**Table of volume per atom, density of states near the Fermi level and band gap for crystals that contain oxygen**

The table below lists the volume per atom, density of states near the Fermi level and band gap of 11 crystals that contain oxygen, all calculated with MS-PBEl in VASP 6.6.1.

```
crystal,structure,volume per atom (Å³),DOS within 0.2 eV of the Fermi level (states/eV per atom),band gap (eV)
NbO2,P4_2/mnm,11.87,0.44,0.00
SrReTeO6,P312,15.33,0.44,0.00
AgPbBO4,I-4,14.45,0.29,0.00
LaCuO3,cubic perovskite,11.53,0.22,0.00
CoNiO2,R-3m,9.62,0.21,0.00
InWO4,Cmmm,12.34,0.20,0.00
MoO2,P4_2/mnm,11.61,0.20,0.00
BaAl2SnO6,P4/mmm,10.87,0.18,0.00
LaAgO3,cubic perovskite,13.60,0.17,0.00
Ba2WMoO6,Fm-3m,13.70,0.17,0.00
LaAuO3,cubic perovskite,14.25,0.15,0.00
```

For these crystals, the volume per atom and the density of states near the Fermi level seem to vary independently of each other.